Crystals that contain oxygen: volume per atom and minimum optical phonon frequency

For 10 crystals that contain oxygen, we calculated the volume per atom and minimum optical phonon frequency with SevenNet-l3i5 in SevenNet, and the results are collected in the table below. Mean atomic masses were taken from the formulas and are not results of the calculations.

```
crystal            volume per atom (Å³)  min. optical phonon at Γ (cm⁻¹)  mean atomic mass (u)
ScMnBi2O6 (R3)                    13.52                          -245.52                 61.38
Hf2GeO6 (Immm)                    10.45                          -240.24                 58.40
Ba3W2O8 (R-3m)                    17.80                          -173.27                 69.82
Hf2TiTaO8 (Pmm2)                  10.93                          -137.80                 59.48
NaLaSn2O6 (I-42m)                 13.33                          -137.23                 49.53
Ag3NO4 (P-43n)                    13.10                           -72.60                 50.20
Li4YNbO6 (C2)                     10.59                            40.74                 25.46
TaV3O8 (Cmmm)                     10.93                            53.32                 38.48
CuSnO3 (R32)                      11.73                            70.00                 46.05
SiGeSn2O8 (C2/m)                  10.67                           122.47                 38.84
```

A higher mean atomic mass mostly goes together with a lower minimum optical phonon frequency. One departure from this trend involves CuSnO3 and Li4YNbO6: although the mean atomic mass of CuSnO3 is higher (46.05 u versus 25.46 u), its minimum optical phonon frequency, 70.00 cm⁻¹, is higher than that of Li4YNbO6, 40.74 cm⁻¹. Of the crystals in the table, 3 contain tin. Their mean minimum optical phonon frequency is 18.41 cm⁻¹, whereas that of the others is -110.77 cm⁻¹. The table reports imaginary phonon frequencies with a negative sign. A structure showing one or more of them is unstable in its present form.